### Results for crystals of space group Pmmm: density, formation energy and volume per atom

Below are the density, formation energy and volume per atom of 13 crystals of space group Pmmm. They were calculated with UPET, using PET-OMAD-S.

| crystal | density (g/cm³) | formation energy (eV/atom) | volume per atom (Å³) |
|---|---|---|---|
| Na6TeC | 1.820 | 0.26 | 31.7 |
| Al5Cu | 3.621 | −0.02 | 15.2 |
| Al2AsP | 3.910 | −0.30 | 17.0 |
| Ti3VSi4 | 4.622 | −0.55 | 13.8 |
| HfTi7Si8 | 5.277 | −0.60 | 14.5 |
| Cd4Se3S | 6.877 | −0.48 | 21.7 |
| TiTaAl2 | 7.328 | −0.33 | 16.0 |
| W2SiGeTe8 | 7.407 | 0.28 | 27.8 |
| Hf2TiMoSi4 | 8.144 | −0.43 | 15.6 |
| ZrNb7N8 | 8.331 | −1.28 | 10.6 |
| Ta3WC4 | 14.929 | −0.46 | 10.8 |
| Ta2CN | 15.012 | −0.91 | 10.7 |
| TaNbW2 | 16.123 | −0.03 | 16.5 |

- Crystals with a larger volume per atom mostly had a higher formation energy as well.
- Cd4Se3S and Al5Cu did not follow this tendency. Cd4Se3S had the larger volume per atom of the two (21.7 Å³ against 15.2 Å³), but its formation energy of −0.48 eV/atom was lower than the −0.02 eV/atom of Al5Cu.
- The largest volume per atom was found for Na6TeC, at 31.7 Å³. The smallest volume per atom belonged to ZrNb7N8, at 10.6 Å³.
- Although ZrNb7N8 and Ta3WC4 were nearly matched in volume per atom (10.6 Å³ against 10.8 Å³), the formation energy came out at −1.28 eV/atom for ZrNb7N8 and −0.46 eV/atom for Ta3WC4.